Calculated defect formation energy, density of states near the Fermi level and outward shift of the neighbours: sodium vacancies

Here 6 sodium vacancies are listed with defect formation energy, density of states near the Fermi level and outward shift of the neighbours. These values were calculated in GPAW with PBEsol.

| crystal | crystal structure | defect | defect formation energy (eV) | DOS within 0.4 eV of the Fermi level (states/eV per atom) | mean outward shift of neighbours (Å) |
|---|---|---|---|---|---|
| Na2BrN | P-6m2 | Na vacancy (next to 6 Br), cell of 31 atoms | 0.8 | 0.330 | 0.04 |
| NaGa4 | I4/mmm | Na vacancy, cell of 24 atoms | 0.6 | 0.261 | -0.02 |
| NaPt3B | P6/mmm | Na vacancy (14-fold site), cell of 29 atoms | 1.6 | 0.297 | -0.05 |
| NaAlSi | P4/nmm | Na vacancy, cell of 23 atoms | 1.1 | 0.200 | -0.05 |
| Na6TlBi | R-3m | Na vacancy (next to 1 Bi, 10 Na and 3 Tl), cell of 31 atoms | 0.4 | 0.415 | -0.20 |
| Na6GeSe | P-6m2 | Na vacancy (9-fold site), cell of 23 atoms | 0.8 | 0.304 | -0.37 |

Of the crystals in the table, the Na vacancy in Na2BrN has the largest outward shift of the neighbours, at 0.04 Å. The smallest outward shift of the neighbours belongs to the Na vacancy in Na6GeSe, at -0.37 Å. Sorting the table by the outward shift of the neighbours does not bring the densities of states near the Fermi level into any clear order.

Defect energies are given for neutral defects. The reference for exchanged atoms is the pure elements.